Sulfur-doped crystals, with calculated maximum atomic spin moment and distance to the site's neighbours

The table lists maximum atomic spin moment and distance to the site's neighbours for 13 sulfur-doped crystals. All values were calculated with PBE in the unnamed code.

```
crystal       crystal structure                                                               defect  max. spin moment of an atom (μB)  mean distance to neighbours (Å)
Cs2SnI6                   Fm-3m                                            S-doped, cell of 36 atoms                              0.40                            2.430
Si2N2O                   Cmc2_1                                            S-doped, cell of 40 atoms                              0.11                            2.231
NaLiBrCl                    R3m  S-doped, −1.5% biaxial strain in the (0001) plane, cell of 28 atoms                              0.50                            2.734
Pb2BrClF2                  P4mm                                            S-doped, cell of 24 atoms                              0.69                            3.136
LaClO                    P4/nmm                                            S-doped, cell of 48 atoms                              0.62                            3.490
Si3N4                      P31c                                            S-doped, cell of 28 atoms                              0.09                            2.216
BaSrCa2N2Cl2                R3m                                            S-doped, cell of 32 atoms                              0.29                            2.945
KCl                   rock salt                                            S-doped, cell of 32 atoms                              0.77                            3.237
Mn3O4                  I4_1/amd                                            S-doped, cell of 28 atoms                              3.93                            2.302
AuBr                       Fddd     S-doped, +2% biaxial strain in the (110) plane, cell of 32 atoms                              0.35                            2.240
LiF                   rock salt                                            S-doped, cell of 54 atoms                              0.47                            2.291
SrHBr                    P4/nmm                                            S-doped, cell of 48 atoms                              0.52                            3.084
ScCl3                         –                                     S-doped, sheet, cell of 32 atoms                              0.60                            2.565
```

Distance to the site's neighbours and maximum atomic spin moment tend to rise together. Where the distance to the site's neighbours is larger, the maximum atomic spin moment is mostly larger. S-doped SrHBr goes against this: its distance to the site's neighbours is larger than that of S-doped Mn3O4 (3.084 Å against 2.302 Å), yet its maximum atomic spin moment is smaller (0.52 μB against 3.93 μB). For S-doped Mn3O4 and S-doped LiF, the distance to the site's neighbours is close (2.302 Å, 2.291 Å). The maximum atomic spin moment is 3.93 μB for S-doped Mn3O4 and 0.47 μB for S-doped LiF.